# Films with (100) faces: computed surface energy, work function and mean nearest-neighbour distance

For 10 films with (100) faces we compute the surface energy, work function and mean nearest-neighbour distance with PBEsol in VASP 6.6.1. The table gives the values.

| crystal | crystal structure | film | surface energy (J/m²) | work function (eV) | mean nearest-neighbour distance (Å) |
|---|---|---|---|---|---|
| Al2Cu(100) | I4/mcm | 6.0 Å | 1.484 | 4.54 | 2.49 |
| ZrCuSiAs(100) | P4/nmm | 9.1 Å | 1.830 | 4.56 | 2.51 |
| BaPtSi3(100) | I4mm | 4.4 Å | 0.985 | 3.56 | 2.60 |
| Nb2Mo3(100) | C2/m | 6.5 Å | 3.093 | 3.60 | 2.61 |
| NiAs2(100) | Pnnm | 4.7 Å | 1.583 | 4.80 | 2.24 |
| RuO2(100) | P4_2/mnm | 6.7 Å | 1.701 | 5.67 | 1.91 |
| In3AsPN(100) | Imm2 | 8.0 Å | 0.610 | 4.80 | 2.35 |
| LaCu2Si2(100) | I4/mmm | 6.2 Å | 1.652 | 3.92 | 2.51 |
| Al4Ag3(100) | C2/m | 17.2 Å | 1.174 | 4.21 | 2.70 |
| NiPtSi2(100) | Pmn2_1 | 14.0 Å | 1.868 | 4.91 | 2.31 |

Among the crystals, Al4Ag3(100) reaches the largest mean nearest-neighbour distance with 2.70 Å, while RuO2(100) shows the smallest mean nearest-neighbour distance with 1.91 Å. Sorting by work function, we find that the mean nearest-neighbour distance mostly falls as the work function rises. A case that does not fit is the comparison of Al4Ag3(100) (work function 4.21 eV, mean nearest-neighbour distance 2.70 Å) with BaPtSi3(100) (work function 3.56 eV, mean nearest-neighbour distance 2.60 Å), where the larger work function is accompanied by a larger mean nearest-neighbour distance.